### Calculated degree of spin polarisation near the Fermi level and density of states near the Fermi level of crystals that contain nickel

The table below lists the degree of spin polarisation near the Fermi level and density of states near the Fermi level of 17 crystals that contain nickel, calculated with PBE in FLEUR. Structural relaxation was carried out separately, with LDA, prior to these calculations.

| crystal | degree of spin polarisation (%) | DOS within 0.2 eV of the Fermi level (states/eV per atom) |
|---|---|---|
| FeNi3Pt4 (P-4m2) | 39.86 | 1.11 |
| Fe2Ni4SiGe (P4/mmm) | 54.58 | 1.08 |
| FeNi3 (Cu3Au type) | 57.58 | 0.72 |
| FeCo2Ni (P4/mmm) | 44.84 | 0.93 |
| NiO (zinc blende) | 40.34 | 0.92 |
| MnFeNi6 (P4/mmm) | 28.47 | 0.73 |
| CoNiPt2Si2 (R-3m) | 52.26 | 0.68 |
| Fe2CoNi (P4/mmm) | 74.99 | 1.13 |
| CdNiPd2 (Pmm2) | 34.80 | 0.94 |
| FeNi2Pt (Pmmm) | 53.14 | 1.02 |
| Fe2NiCu (Cm) | 34.22 | 0.77 |
| ZnNiPd2 (Pmm2) | 27.98 | 0.94 |
| Fe5Ni2Pt3 (P2/m) | 29.78 | 0.60 |
| NiPt (P4/mmm) | 33.47 | 1.51 |
| MnNiP (P-62m) | 64.55 | 0.59 |
| CoNiCu (P3m1) | 65.30 | 1.00 |
| Co4Ni3Cu (Pmmm) | 72.16 | 1.10 |

At the upper end of the degree of spin polarisation near the Fermi level values is Fe2CoNi with 74.99 %. At the lower end is ZnNiPd2 with 27.98 %. The density of states near the Fermi level does not follow the degree of spin polarisation near the Fermi level in any recognisable pattern here. A mean degree of spin polarisation near the Fermi level of 61.91 % is found for the 5 crystals that contain cobalt, compared with 41.56 % for the remainder. MnNiP and CoNiCu have nearly the same degree of spin polarisation near the Fermi level (64.55 % and 65.30 %), but clearly different densities of states near the Fermi level (0.59 states/eV per atom and 1.00 states/eV per atom).